Computed gap between filled and empty levels and defect formation energy of point defects in crystals that contain tellurium

For 12 point defects in crystals that contain tellurium, the gap between filled and empty levels and defect formation energy given here were computed with PBE, using GPAW 26.7.0.

```json
[
  {"crystal": "ZnTe", "crystal structure": "zinc blende", "defect": "F interstitial, cell of 33 atoms", "gap between filled and empty levels (eV)": 0.0, "defect formation energy (eV)": -1.552},
  {"crystal": "Zr2TeSeS2", "crystal structure": "–", "defect": "S vacancy (site 1 of 2), sheet, cell of 35 atoms", "gap between filled and empty levels (eV)": 0.0, "defect formation energy (eV)": 3.159},
  {"crystal": "GaAuGeTe4", "crystal structure": "I-4", "defect": "Ge vacancy, cell of 34 atoms", "gap between filled and empty levels (eV)": 0.0, "defect formation energy (eV)": 1.974},
  {"crystal": "Pb3TeSeS", "crystal structure": "P3m1", "defect": "Pb vacancy (next to 3 S and 3 Se), cell of 23 atoms", "gap between filled and empty levels (eV)": 0.0, "defect formation energy (eV)": 2.089},
  {"crystal": "Be2Cd2TeS3", "crystal structure": "P3m1", "defect": "Cd-on-Be antisite (site 1 of 2), cell of 32 atoms", "gap between filled and empty levels (eV)": 0.0, "defect formation energy (eV)": 0.120},
  {"crystal": "In8TeSeS6", "crystal structure": "Cm", "defect": "In vacancy (site 3 of 6), cell of 31 atoms", "gap between filled and empty levels (eV)": 0.0, "defect formation energy (eV)": 3.141},
  {"crystal": "Cd2TeSe", "crystal structure": "P3m1", "defect": "Se-on-Te antisite, cell of 36 atoms", "gap between filled and empty levels (eV)": 0.2, "defect formation energy (eV)": -0.351},
  {"crystal": "Pd2TeSe3", "crystal structure": "P2_1", "defect": "Pd-on-Te antisite, cell of 24 atoms", "gap between filled and empty levels (eV)": 0.2, "defect formation energy (eV)": 1.595},
  {"crystal": "Cd5HgTe3S3", "crystal structure": "Pm", "defect": "Cd vacancy (site 2 of 5), cell of 23 atoms", "gap between filled and empty levels (eV)": 0.3, "defect formation energy (eV)": 2.222},
  {"crystal": "Zn6Te2Se3S", "crystal structure": "P3m1", "defect": "Te vacancy (site 2 of 2), cell of 35 atoms", "gap between filled and empty levels (eV)": 0.7, "defect formation energy (eV)": 2.572},
  {"crystal": "Zn2TeS", "crystal structure": "R3m", "defect": "S interstitial, cell of 29 atoms", "gap between filled and empty levels (eV)": 0.7, "defect formation energy (eV)": 0.986},
  {"crystal": "Mg4TeSeS2", "crystal structure": "P3m1", "defect": "Se-on-Te antisite, cell of 32 atoms", "gap between filled and empty levels (eV)": 1.5, "defect formation energy (eV)": -0.976}
]
```

Of the crystals in the table, the S vacancy in Zr2TeSeS2 has the highest defect formation energy, at 3.159 eV, and the F interstitial in ZnTe has the lowest, at -1.552 eV. Plotted against each other, the gap between filled and empty levels and the defect formation energy of these crystals scatter without a clear trend. The defects are neutral, and their energies refer to atoms exchanged with the pure elements.